Minimum direct gap, formation energy and density, calculated for crystals that contain hafnium

For 7 crystals that contain hafnium, minimum direct gap, formation energy and density were calculated with PBE in VASP, and the table gives the results.

```
crystal	minimum direct gap (eV)	formation energy (eV/atom)	density (g/cm³)
SrHfO3 (P4/mbm)	3.9	-3.396	7.49
SrSc2HfO6 (R32)	2.9	-3.232	5.78
SrZrHfPbO6 (R3m)	3.8	-2.934	7.50
HfSnS4 (P2_1/c)	0.3	-0.803	5.15
Zr2HfTiS8 (I-42m)	0.7	-1.258	4.49
La2HfS2N2 (P-6m2)	0.2	-1.405	6.37
HfSnS4 (Imma)	0.4	-0.910	4.89
```

Where the density is higher, the formation energy is mostly lower. HfSnS4 (P2_1/c) and Zr2HfTiS8 go against this tendency. The density of HfSnS4 (P2_1/c) is 5.15 g/cm³ and that of Zr2HfTiS8 is 4.49 g/cm³, but the formation energy of HfSnS4 (P2_1/c), -0.803 eV/atom, is higher than that of Zr2HfTiS8, -1.258 eV/atom. The density is highest for SrZrHfPbO6 and lowest for Zr2HfTiS8. For the 4 crystals that contain sulfur, the density averages 5.22 g/cm³. The remaining crystals average 6.92 g/cm³. Calculated with PBE, volumes usually exceed measured ones slightly, so densities are slightly underestimated.